Crystals of space group P6/mmm, calculated longitudinal speed of sound and elastic constant C12

The table holds longitudinal speed of sound and elastic constant C12 for 6 crystals of space group P6/mmm. The values come from r2SCAN calculations run in VASP 6.6.1. The mean atomic mass column follows directly from each formula.

| crystal | longitudinal speed of sound (km/s) | C12 (GPa) | mean atomic mass (u) |
|---|---|---|---|
| ZrB2 | 9.617 | 55.03 | 37.6 |
| NbB2 | 9.178 | 127.47 | 38.2 |
| WO3 | 7.452 | 97.88 | 58.0 |
| YGa2 | 5.241 | 56.47 | 76.1 |
| WSe3 | 4.447 | 34.34 | 105.2 |
| SrIn2 | 3.017 | 22.39 | 105.8 |

On the whole, sorting by longitudinal speed of sound also sorts by elastic constant C12, with some departures. The tendency fails for ZrB2 and WO3. Although ZrB2 has the higher longitudinal speed of sound (9.617 km/s against 7.452 km/s), its elastic constant C12 is lower (55.03 GPa against 97.88 GPa). Of all entries, NbB2 has the highest elastic constant C12, at 127.47 GPa, and SrIn2 the lowest, at 22.39 GPa.